### Calculated formation energy and mean nearest-neighbour distance for crystals that contain antimony

We look at 10 crystals that contain antimony. Their formation energy and mean nearest-neighbour distance were calculated with vdW-DF-cx. The code was VASP. Note on the mass column: it is taken from the formula, not from the calculations.

| crystal | structure | formation energy (eV/atom) | mean atomic mass (u) | mean nearest-neighbour distance (Å) |
|---|---|---|---|---|
| InSbSe3 | R3m | −0.387 | 94.70 | 2.7710 |
| Pd2BiSb | P-6m2 | −0.353 | 135.90 | 2.7753 |
| GeSb2Se4 | R3m | −0.263 | 90.29 | 2.7821 |
| GeSb2Te3S | R3m | −0.168 | 104.43 | 2.8875 |
| AlGaInSb2P | C222_1 | −0.149 | 81.00 | 2.5625 |
| In5Sb2As3 | C2 | −0.101 | 104.24 | 2.6862 |
| Li2PbBiSb | P4mm | −0.086 | 110.36 | 2.9350 |
| SnSb | P6/mmm | 0.019 | 120.23 | 3.0685 |
| SnSb | CsCl type | 0.045 | 120.23 | 3.2621 |
| SnSb | zinc blende | 0.263 | 120.23 | 2.9439 |

As a rule, a higher formation energy comes with a larger mean nearest-neighbour distance. The rule is not strict. AlGaInSb2P and Pd2BiSb are one exception. The formation energy of AlGaInSb2P is higher (−0.149 eV/atom against −0.353 eV/atom). But its mean nearest-neighbour distance is smaller (2.5625 Å against 2.7753 Å). The same happens with In5Sb2As3 and GeSb2Se4. Here In5Sb2As3 has a higher formation energy of −0.101 eV/atom, while GeSb2Se4 has −0.263 eV/atom. Still, the mean nearest-neighbour distance of In5Sb2As3 is smaller: 2.6862 Å, compared with 2.7821 Å for GeSb2Se4. Split the table in two. The 3 crystals that contain tin have a mean formation energy of 0.109 eV/atom. The rest have a mean of −0.215 eV/atom.